Worked example: Young's modulus, maximum zone-centre phonon frequency without LO shift and volume per atom of crystals of two elements

For this exercise we take 12 crystals of two elements and tabulate their Young's modulus, maximum zone-centre phonon frequency without LO shift and volume per atom, values that were calculated with MACE-MPA-0 using MACE 0.3.16.

```
crystal,structure,Young's modulus (GPa),"max. phonon at Γ, no LO shift (cm⁻¹)",volume per atom (Å³)
CoRu7,P-6m2,481,247,13.56
NbW4,Fmmm,338,220,16.42
ScN,rock salt,382,288,11.52
Si9C,Imm2,110,522,18.20
FeSi,P2_13,310,382,10.74
Co2Cu,C2/m,184,251,11.30
GeSn,wurtzite,60,190,28.65
Co3Pd2,C2/m,206,207,12.98
Ni3Pt5,Cmm2,189,212,14.14
GaAs,rock salt,92,107,18.95
Ni3Bi4,C2/m,62,145,21.53
Ge7C,Amm2,82,444,20.19
```

There is a general tendency for the Young's modulus to be lower in crystals whose volume per atom is larger, even if not every pair follows it. NbW4 and Co2Cu go against this tendency. NbW4 has the larger volume per atom (16.42 Å³ against 11.30 Å³), yet its Young's modulus is higher: 338 GPa against 184 GPa.

Among the crystals, 3 contain cobalt. Their mean volume per atom is 12.61 Å³, against 17.82 Å³ for the others. Compare ScN and Co2Cu. Their volume per atom is almost equal (11.52 Å³ and 11.30 Å³), while the Young's modulus is 382 GPa for the first and 184 GPa for the second. The volume per atom ranges from 10.74 Å³ for FeSi up to 28.65 Å³ for GeSn.